For 11 films that contain arsenic, I computed the density of states near the Fermi level and surface energy with VASP at the PBEsol level, and the results are collected in the following table.

| crystal | crystal structure | film | DOS within 0.2 eV of the Fermi level (states/eV per atom) | surface energy (J/m²) |
|---|---|---|---|---|
| KCo2SbAs(100) | I4mm | 7.6 Å | 0.7 | 0.97 |
| TaGaAs(001) | C2 | 4.5 Å | 0.5 | 1.49 |
| TaAsO(010) | P2_1/c | 8.4 Å | 0.3 | 1.04 |
| BaRh2As2(101) | I4/mmm | 11.5 Å | 0.5 | 0.97 |
| CsZr2As2(100) | I4/mmm | 6.8 Å | 0.7 | 0.97 |
| YCuAs2(100) | P4/nmm | 3.9 Å | 0.3 | 1.15 |
| Ca2Y2As2C(11-20) | P-6m2 | 6.2 Å | 0.6 | 0.92 |
| NiAs2(100) | Pnnm | 11.8 Å | 0.3 | 1.45 |
| WAs2(100) | C2/m | 4.0 Å | 0.6 | 1.40 |
| Al2InAsN2(11-20) | P3m1 | 8.7 Å | 0.1 | 0.59 |
| KMnCoAs2(100) | I-4m2 | 5.7 Å | 0.5 | 1.06 |

The density of states near the Fermi level does not follow the surface energy in any evident way here.